# Calculated work function and density of states near the Fermi level for films that contain titanium

Listed here are 9 films that contain titanium together with their work function and density of states near the Fermi level, which were obtained from PBEsol calculations in SIESTA. For every crystal, the structure entering these calculations had first been relaxed with r2SCAN.

```
crystal	crystal structure	film	work function (eV)	DOS within 0.2 eV of the Fermi level (states/eV per atom)
TiAlN2(11-20)	R-3m	7.2 Å	3.61	0.4
ZrTiSi4(001)	C2/m	7.2 Å	4.10	0.4
Ti2CN(11-20)	R-3m	4.5 Å	3.59	0.4
Ti2NbN3(001)	I4/mmm	12.8 Å	3.15	0.5
HfTiNbN3(11-20)	P3m1	7.7 Å	3.00	0.5
TiAlCoRu(110)	F-43m	6.3 Å	4.33	0.8
TiAl2Co(11-20)	R3m	8.5 Å	3.24	0.8
Ti2N(110)	rutile	6.9 Å	2.98	0.9
TiCu2AgW(110)	I4mm	7.7 Å	3.85	1.0
```

Here the density of states near the Fermi level and the work function appear to be largely unrelated. With 4.33 eV, TiAlCoRu(110) shows the largest work function in the table, while the smallest work function, 2.98 eV, belongs to Ti2N(110).